# Density, maximum zone-centre phonon frequency without LO shift and Poisson's ratio in crystals that contain copper

Using PET-OMAD-S as implemented in UPET, the density, maximum zone-centre phonon frequency without LO shift and Poisson's ratio were computed for 8 crystals that contain copper. The table summarizes these values.

```
crystal       structure  density (g/cm³)  max. phonon at Γ, no LO shift (cm⁻¹)  Poisson's ratio
Al8CuRuMo2         Pmm2              4.5                                 428.8           0.2865
Al3Cu3Ir2          P3m1              9.6                                 397.1           0.4115
Al5Cu              Pmmm              3.6                                 324.9           0.3448
TiAlCu2            P4mm              6.3                                 299.7           0.3711
CuIr          CsCl type             16.8                                 244.8           0.3907
Cu6Pt              C2/m             11.4                                 242.4           0.3656
Cu3AuSn4          P-6m2              9.3                                 233.4           0.3269
CuI         zinc blende              6.0                                 143.6           0.3588
```

The values of Poisson's ratio span the interval between Al8CuRuMo2, at 0.2865, and Al3Cu3Ir2, at 0.4115. A higher density usually goes together with a higher Poisson's ratio in this table. Not every pair follows this rule. With 9.3 g/cm³ against 6.0 g/cm³, Cu3AuSn4 has a higher density than CuI, but its Poisson's ratio is lower: 0.3269 compared with 0.3588.